## Crystals of space group R-3m: band gaps

Here are the band gaps of 8 crystals of space group R-3m, as obtained from LDA calculations with FLEUR MaX-R8.1. The crystal structures were relaxed with r2SCAN+D3(BJ) beforehand, and these calculations use those geometries. The mean atomic mass is given by the composition, so it does not come out of the calculations.

| crystal | band gap (eV) | mean atomic mass (u) |
|---|---|---|
| MgTe | 1.976 | 76.0 |
| Bi2S3 | 0.597 | 102.8 |
| Bi2Te3 | 0.344 | 160.2 |
| Bi2Se3 | 0.224 | 131.0 |
| As | 0.000 | 74.9 |
| SnP | 0.000 | 74.8 |
| YCl | 0.000 | 62.2 |
| Mo2N | 0.000 | 68.6 |

The band gap has no monotonic trend down the group in Bi2S3 0.597 eV, Bi2Se3 0.224 eV, Bi2Te3 0.344 eV. There is a tendency for the mean atomic mass to be higher where the band gap is larger. MgTe has a larger band gap than Bi2Te3 (1.976 eV vs. 0.344 eV), yet the mean atomic mass of MgTe is lower: 76.0 u vs. 160.2 u.